Computed values of band gaps across crystals of three elements

The table below lists the band gaps of 10 crystals of three elements, calculated with PBEsol+D3(BJ) in PySCF. All calculations were performed on structures that had been relaxed beforehand with PBE. Unlike the other columns, the mean atomic mass is derived from the formula alone and was not calculated.

| crystal | structure | mean atomic mass (u) | band gap (eV) |
|---|---|---|---|
| BaSbCl | Cc | 98.18 | 0.000 |
| InAgSe2 | I-42d | 95.16 | 0.000 |
| Zn2TeS | P-4m2 | 72.60 | 0.735 |
| Al4Sb3P | P-43m | 63.02 | 0.685 |
| Cd2P3Cl | C2/c | 58.87 | 1.059 |
| Al4As3P | P-43m | 45.46 | 1.249 |
| GaAlP2 | P-4m2 | 39.66 | 1.517 |
| GaAlP2 | R3m | 39.66 | 1.494 |
| SnSiO4 | P6_3 | 35.13 | 2.918 |
| KBH4 | F-43m | 8.99 | 5.979 |

In general, the band gap is smaller where the mean atomic mass is higher, with some exceptions. The tendency does not hold for Zn2TeS and Al4Sb3P: with 72.60 u the mean atomic mass of Zn2TeS is higher than the 63.02 u of Al4Sb3P, while the band gap of Zn2TeS, 0.735 eV, is larger than that of Al4Sb3P, 0.685 eV.

The band gaps obtained with PBEsol+D3(BJ) tend to be smaller than those found by measurement.